A table of net spin moment per atom and degree of spin polarisation near the Fermi level for crystals that contain tellurium

We look at 8 crystals that contain tellurium in this table. The columns hold the net spin moment per atom and degree of spin polarisation near the Fermi level. Every value was calculated with FLEUR using LDA. Keep in mind where the structures come from. They were relaxed earlier with rev-vdW-DF2.

```
crystal    structure  net moment per atom (μB)  degree of spin polarisation (%)
Cr2SbTe2    P6_3/mmc                     1.075                               47
CrTe2          P-3m1                     0.789                               56
V2Ge2Te5       P-3m1                     0.456                               96
V2SbTe2     P6_3/mmc                     0.430                               11
FeSbTe2S2      P-6m2                     0.206                               10
Cr2TeSe         P4mm                     0.155                               42
TaFeTe4         P2/m                     0.097                               30
VTe2          P6_3mc                     0.080                                1
```

For Cr2SbTe2 the net spin moment per atom is 1.075 μB. No crystal in the table goes above that. For VTe2 it is 0.080 μB, and none goes below. A rough rule holds in this set. A larger net spin moment per atom tends to come with a higher degree of spin polarisation near the Fermi level. Treat it as a tendency only. Here is a case that breaks the rule. Cr2SbTe2 has a net spin moment per atom of 1.075 μB, V2Ge2Te5 one of 0.456 μB. So the net spin moment per atom is larger for Cr2SbTe2. Its degree of spin polarisation near the Fermi level is 47 %, though, and that is lower than 96 % for V2Ge2Te5. Split the table in two. The 3 crystals that contain chromium have a mean net spin moment per atom of 0.673 μB. The others have a mean of 0.254 μB.